Using PBE+D3(BJ) as implemented in Quantum ESPRESSO, the band gaps were calculated for 10 crystals that contain mercury. The results are shown below. Before these calculations, the structures were relaxed with a different method, PBEsol. Keep in mind that the mean atomic mass needs no calculation of this kind, since the formula alone fixes it.

```
crystal            structure  band gap (eV)  mean atomic mass (u)
Cd2HgSe3               I-4m2           0.00                 110.4
CsHgF3      cubic perovskite           0.70                  78.1
Rb2HgO2               I4/mmm           2.24                  80.7
Cd2HgTe3               I-4m2           0.20                 134.7
Cs2HgTe2                Pbam           1.82                 144.3
Cs2HgSe2                Pbam           1.96                 124.9
HgPbF3                   R3c           0.00                  93.0
Cd2HgS3                I-4m2           0.52                  86.9
Cs2InHgBr6            P4/mmm           0.00                 106.1
MgHgSbBr                 R3m           0.00                 106.6
```

Knowing the mean atomic mass of a crystal here tells us little about its band gap. When one element is replaced by the one below it, the band gap does not always change the same way (Cd2HgS3 0.52 eV, Cd2HgSe3 0.00 eV, Cd2HgTe3 0.20 eV).